Aluminium vacancies in crystals that contain silver: maximum shift of a host atom and outward shift of the neighbours

For 8 aluminium vacancies in crystals that contain silver, VASP 6.6.1 calculations at the PBE level give the maximum shift of a host atom and outward shift of the neighbours shown below.

| crystal | crystal structure | defect | max. shift of a host atom (Å) | mean outward shift of neighbours (Å) |
|---|---|---|---|---|
| Al5AgS8 | F-43m | Al vacancy (6-fold site), cell of 27 atoms | 0.181 | 0.032 |
| AlAg3 | Cu3Au type | Al vacancy, cell of 31 atoms | 0.009 | −0.009 |
| Ta2Al5Ag | P4/mmm | Al vacancy (next to 8 Al and 4 Ta), cell of 31 atoms | 0.060 | −0.016 |
| Al5Cu2AgIr2 | Cm | Al vacancy (next to 2 Ag, 2 Al, 3 Cu and 3 Ir), cell of 29 atoms | 0.318 | −0.018 |
| TiTaAl3Ag | Amm2 | Al vacancy (site 2 of 3), cell of 35 atoms | 0.091 | −0.021 |
| AlAg | P4/mmm | Al vacancy (next to 4 Ag and 8 Al), cell of 23 atoms | 0.061 | −0.024 |
| LiAlAg2 | Heusler | Al vacancy, cell of 31 atoms | 0.037 | −0.037 |
| Al3Ag | C2/m | Al vacancy (next to 3 Ag and 9 Al), cell of 35 atoms | 0.115 | −0.047 |

Here outward shift of the neighbours says little about maximum shift of a host atom. Of all entries, the Al vacancy in Al5Cu2AgIr2 has the largest maximum shift of a host atom (0.318 Å) and the Al vacancy in AlAg3 the smallest (0.009 Å).